### Calculated change in volume per atom, distance to the site's neighbours and maximum gap near the Fermi level for oxygen-doped crystals

We calculate the change in volume per atom, distance to the site's neighbours and maximum gap near the Fermi level of 13 oxygen-doped crystals with PBE in the unnamed plane-wave code and collect the values in the table below.

| crystal | crystal structure | defect | change in volume (%) | mean distance to neighbours (Å) | max. gap near the Fermi level (eV) |
|---|---|---|---|---|---|
| Sc5In2N7 | C2/m | O-doped, cell of 28 atoms | −0.169 | 2.312 | 1.107 |
| C | diamond | O-doped, cell of 54 atoms | 1.358 | 1.727 | 1.238 |
| Y2ScAlN4 | R-3m | O-doped, cell of 32 atoms | −0.216 | 2.356 | 0.386 |
| NaGe2N3 | Cmc2_1 | O-doped, cell of 36 atoms | 1.731 | 1.895 | 1.933 |
| Sr6AlGaN6 | P-6 | O-doped, cell of 28 atoms | 0.485 | 1.960 | 0.366 |
| GaN | zinc blende | O-doped, cell of 32 atoms | 1.417 | 2.056 | 1.296 |
| Al2Ga3InN6 | Cm | O-doped, cell of 36 atoms | 0.948 | 2.018 | 1.452 |
| Si2GeN4 | Imma | O-doped, cell of 28 atoms | 1.123 | 2.041 | 1.741 |
| Cu3TeS3Cl | Cm | O-doped, +0.5% biaxial strain in the (11-20) plane, cell of 32 atoms | −1.542 | 1.915 | 0.492 |
| Si5GeN8 | Pm | O-doped, cell of 28 atoms | 1.952 | 1.868 | 2.413 |
| AgHF2 | R-3m | O-doped, cell of 32 atoms | −2.128 | 1.012 | 1.429 |
| YSc3AlN5 | R3m | O-doped, cell of 30 atoms | −0.468 | 2.339 | 0.232 |
| Pb2BrClF2 | P4mm | O-doped, cell of 24 atoms | 2.130 | 2.907 | 2.844 |

The table shows a tendency for the change in volume per atom to increase with the maximum gap near the Fermi level. Compare O-doped AgHF2 with O-doped Sr6AlGaN6: O-doped AgHF2 has the larger maximum gap near the Fermi level (1.429 eV versus 0.366 eV) but the smaller change in volume per atom (−2.128 % versus 0.485 %).